**Data on crystals of space group P-4m2: minimum optical phonon frequency, lattice parameter a and shear modulus**

The table below gives the minimum optical phonon frequency, lattice parameter a and shear modulus of 12 crystals of space group P-4m2, calculated with Stillinger-Weber in LAMMPS.

```
crystal,min. optical phonon at Γ (cm⁻¹),a (Å),shear modulus (GPa)
ZnHg3Te4,35.20,4.490,15
Cd6Te5S,35.80,4.490,22
Hg4Te3Se,36.53,4.499,15
ZnCd2HgTe4,42.36,4.505,18
Hg4Se3S,43.92,4.258,20
ZnCd2HgSe4,54.13,4.213,27
Cd6SeS5,54.84,4.149,40
Zn3CdTe2Se2,56.83,4.202,25
Hg2TeSe,58.26,4.430,16
ZnCd2HgS4,63.69,4.063,32
ZnHgS2,93.65,3.984,22
Cd2TeS,101.22,4.317,26
```

At 101.22 cm⁻¹, the minimum optical phonon frequency of Cd2TeS is the highest in the table. The minimum optical phonon frequency of ZnHg3Te4, at 35.20 cm⁻¹, is the lowest. There is a general tendency for a higher minimum optical phonon frequency to be accompanied by a smaller lattice parameter a. Cd2TeS is an exception: its minimum optical phonon frequency is higher than that of Cd6SeS5 (101.22 cm⁻¹ against 54.84 cm⁻¹), yet its lattice parameter a is larger (4.317 Å against 4.149 Å). Down the group the minimum optical phonon frequency decreases without interruption (ZnCd2HgS4 63.69 cm⁻¹, ZnCd2HgSe4 54.13 cm⁻¹, ZnCd2HgTe4 42.36 cm⁻¹).